Calculated band gaps of crystals that contain indium

Calculated band gaps (method HSE06, code VASP) are tabulated for 8 crystals that contain indium. The crystal structures had been relaxed beforehand with r2SCAN. The column for mean atomic mass is derived from the formula alone.

```
crystal     structure  band gap (eV)  mean atomic mass (u)
GaInAs2         Fd-3m           0.00                  83.6
InSb        NiAs type           0.00                 118.3
Al3InAs4         Amm2           1.89                  61.9
SrInSn       P6_3/mmc           0.00                 107.0
Al7InN8          P3m1           4.52                  26.0
In2Cd3SnO8         Cm           1.53                  58.1
AlIn3P4         P-43m           2.06                  61.9
InAu3Sb2       I4/mmm           0.00                 158.2
```

Where the mean atomic mass is higher, the band gap is usually smaller. The trend does not hold for AlIn3P4 compared with In2Cd3SnO8. With a mean atomic mass of 61.9 u against 58.1 u, AlIn3P4 still has the larger band gap, 2.06 eV against 1.53 eV. The mean band gap is 2.82 eV for the 3 crystals that contain aluminium and 0.31 eV for all others.